**Results for crystals of space group P6/mmm: Poisson's ratio and bulk modulus**

The Poisson's ratio and bulk modulus of 8 crystals of space group P6/mmm were computed with PBEsol. The unnamed code was used for all runs, and the table shows the results.

| crystal | Poisson's ratio | bulk modulus (GPa) |
|---|---|---|
| TaSi2 | 0.3718 | 174 |
| GaIr3Ge2 | 0.3165 | 200 |
| TaCu2 | 0.3010 | 195 |
| ThZn2 | 0.2983 | 85 |
| GaRh3Ge2 | 0.2950 | 173 |
| Sc | 0.2808 | 56 |
| GaCo3Ge2 | 0.2732 | 174 |
| HfNbB4 | 0.1686 | 281 |

Of all crystals in the table, TaSi2 has the highest Poisson's ratio and HfNbB4 the lowest. Across these crystals, the Poisson's ratio says little about the bulk modulus. The series GaCo3Ge2 0.2732, GaRh3Ge2 0.2950, GaIr3Ge2 0.3165 replaces one element by the next one down its group. The Poisson's ratio increases at every step.